Using UPET with PET-OMat-S, we computed the volume per atom and density of 13 crystals that contain oxygen. The table gives the values. The mean atomic mass was not a result of the calculations. It follows from the formula.

| crystal | structure | mean atomic mass (u) | volume per atom (Å³) | density (g/cm³) |
|---|---|---|---|---|
| YAgO2 | P6_3/mmc | 57 | 16.79 | 5.656 |
| LaYO3 | P-3m1 | 55 | 15.19 | 6.032 |
| MgCd3O4 | Pm-3m | 53 | 12.92 | 6.837 |
| ScNbSn2O6 | P4/mmm | 47 | 13.70 | 5.712 |
| MgVBiO5 | P2_1/c | 46 | 14.59 | 5.182 |
| Sr2CoCuO6 | P4/mmm | 39 | 11.64 | 5.615 |
| MgGaInO4 | R3m | 39 | 12.10 | 5.351 |
| SrTiO3 | P4mm | 37 | 12.35 | 4.935 |
| SnSiO4 | P2_1 | 35 | 15.50 | 3.764 |
| ScZnGaO4 | R3m | 35 | 11.70 | 4.947 |
| Mg2SnO4 | Pbam | 33 | 11.54 | 4.756 |
| Cr3PO7 | R3m | 27 | 12.00 | 3.761 |
| Li2O3 | Pn-3m | 12 | 8.94 | 2.299 |

- Crystals with a higher mean atomic mass mostly had a larger volume per atom as well, though not in every case.
- An exception to this was found in MgCd3O4 compared with SnSiO4: 53 u against 35 u for the mean atomic mass, which is higher for MgCd3O4, but 12.92 Å³ against 15.50 Å³ for the volume per atom, which is smaller for MgCd3O4.
- YAgO2 came out with the largest volume per atom, 16.79 Å³, while Li2O3 had the smallest volume per atom, 8.94 Å³.

These calculations said nothing about whether each crystal can be made. Some are known only on paper.